For 13 crystals of the CdI2 type, the lattice parameter c, maximum zone-centre phonon frequency without LO shift and formation energy were calculated with PBEsol in SIESTA. The results are listed in the table below.

| crystal | c (Å) | max. phonon at Γ, no LO shift (cm⁻¹) | formation energy (eV/atom) |
|---|---|---|---|
| Ag2Au | 7.05 | 170 | -0.027 |
| SrGe2 | 5.08 | 221 | -0.600 |
| CaGe2 | 4.87 | 237 | -0.533 |
| NaGe2 | 4.98 | 245 | -0.041 |
| Cu2Au | 6.31 | 254 | 0.085 |
| Al2In | 7.43 | 266 | 0.144 |
| Al2Cd | 7.31 | 276 | 0.043 |
| Al2Ga | 6.99 | 277 | 0.007 |
| Al2Sn | 7.09 | 284 | 0.161 |
| MgAl2 | 7.16 | 290 | 0.021 |
| ZnAl2 | 6.85 | 291 | -0.017 |
| Al2Ge | 6.83 | 296 | 0.092 |
| BaSi2 | 5.21 | 411 | -0.493 |

Of the crystals listed, Al2Sn has the highest formation energy, 0.161 eV/atom, and SrGe2 has the lowest, -0.600 eV/atom. There is a general tendency for the formation energy to be higher where the lattice parameter c is larger. The tendency does not hold for Ag2Au and Cu2Au. The lattice parameter c of Ag2Au, 7.05 Å, is larger than that of Cu2Au, 6.31 Å, but its formation energy, -0.027 eV/atom, is lower than the 0.085 eV/atom of Cu2Au. Likewise, MgAl2 has a larger lattice parameter c than Al2Ge (7.16 Å versus 6.83 Å), while the formation energy of MgAl2 is lower (0.021 eV/atom versus 0.092 eV/atom). Averaged over the 7 crystals that contain aluminium, the formation energy is 0.064 eV/atom, compared with -0.268 eV/atom for the rest.